**Calculated density, formation energy and mean nearest-neighbour distance of crystals of three elements**

Calculations with PBEsol, run in Quantum ESPRESSO, provide the density, formation energy and mean nearest-neighbour distance of the 8 crystals of three elements below.

| crystal | structure | density (g/cm³) | formation energy (eV/atom) | mean nearest-neighbour distance (Å) |
|---|---|---|---|---|
| B2SbP | P3m1 | 4.961 | 0.1276 | 2.03 |
| OsSnO | Pmn2_1 | 11.499 | -0.1485 | 2.10 |
| NaZnN | half-Heusler | 4.641 | 0.2169 | 2.28 |
| ScNbNi2 | Pm | 7.203 | -0.2919 | 2.59 |
| LaSc2S3 | Immm | 4.590 | -2.0137 | 2.61 |
| Sc4As3P | Pm-3m | 4.664 | -1.4452 | 2.69 |
| NaLaPd10 | P6/mmm | 9.594 | -0.2388 | 2.72 |
| CsKBr2 | P-3m1 | 3.423 | -1.8558 | 3.38 |

As a rule, the formation energy is lower where the mean nearest-neighbour distance is larger, with some exceptions. Compared with LaSc2S3, NaLaPd10 has a larger mean nearest-neighbour distance (2.72 Å against 2.61 Å) and still a formation energy that is higher (-0.2388 eV/atom against -2.0137 eV/atom).